## Computed surface energy and mean nearest-neighbour distance for a set of films that contain palladium

This table contains 10 films that contain palladium. For each, the surface energy and mean nearest-neighbour distance were calculated with MEAM in LAMMPS 22 Jul 2025.

| crystal | crystal structure | film | surface energy (J/m²) | mean nearest-neighbour distance (Å) |
|---|---|---|---|---|
| FePd3(111) | Cu3Au type | 4.5 Å | 1.8 | 2.6680 |
| V4Pd5(001) | I4/mmm | 7.4 Å | 2.3 | 2.6666 |
| Co3Pd2(110) | I4/mmm | 7.4 Å | 2.1 | 2.4820 |
| Co2Pd(10-10) | P6_3/mmc | 14.5 Å | 2.0 | 2.4562 |
| Ni2Pd(11-20) | P-3m1 | 5.3 Å | 1.7 | 2.4550 |
| Ti2Pd3(001) | Cmcm | 9.1 Å | 2.1 | 2.6569 |
| Ni3Pd2(001) | Immm | 13.5 Å | 1.8 | 2.5259 |
| FePd(11-20) | WC type | 8.2 Å | 2.0 | 2.5721 |
| NiPd5(10-10) | P-3m1 | 7.2 Å | 1.6 | 2.6271 |
| Pd8Mo(100) | I4/mmm | 8.2 Å | 1.8 | 2.6684 |

No consistent trend connects the surface energy with the mean nearest-neighbour distance here. In the table, the mean nearest-neighbour distance of Pd8Mo(100) (2.6684 Å) is the largest, and that of Ni2Pd(11-20) (2.4550 Å) the smallest.